### Calculated density and mean nearest-neighbour distance for crystals that contain molybdenum

The table covers 13 crystals that contain molybdenum. Its columns give the density and mean nearest-neighbour distance, computed with vdW-DF-cx in SIESTA 5.4.2. The mean atomic mass is not a calculated result. It follows directly from the formula.

| crystal | structure | density (g/cm³) | mean atomic mass (u) | mean nearest-neighbour distance (Å) |
|---|---|---|---|---|
| Ta2MoS8 | Cmmm | 4.3 | 64.9 | 2.3267 |
| MoO3 | P2_1/m | 4.7 | 36.0 | 1.7790 |
| VMoBr6 | P-31m | 4.7 | 78.3 | 2.5407 |
| ZrMoSe4 | P-6m2 | 6.2 | 83.8 | 2.6287 |
| Mo4Te5S3 | Pm | 6.5 | 93.2 | 2.5807 |
| MoTeSe | P-3m1 | 7.3 | 100.8 | 2.6238 |
| TiMoN2 | Pmm2 | 7.3 | 43.0 | 2.1403 |
| PtMoTe2Se2 | Pm | 8.2 | 117.4 | 2.5934 |
| Mo3Sn2Pb2C3 | P3m1 | 8.4 | 97.6 | 2.3277 |
| WMoTe4 | P-6m2 | 8.7 | 131.7 | 2.7407 |
| RuMo2 | I4/mmm | 10.9 | 97.7 | 2.7125 |
| Ni2RhIrMo12 | Fm-3 | 11.0 | 97.7 | 2.5044 |
| NiPtMo6 | P4/mmm | 11.7 | 103.7 | 2.7135 |

Crystals with a larger mean nearest-neighbour distance tend to have a higher mean atomic mass as well. The rule is not strict. ZrMoSe4 and Ni2RhIrMo12 break the pattern. With 2.6287 Å against 2.5044 Å, ZrMoSe4 has the larger mean nearest-neighbour distance. Its mean atomic mass of 83.8 u is lower than the 97.7 u of Ni2RhIrMo12.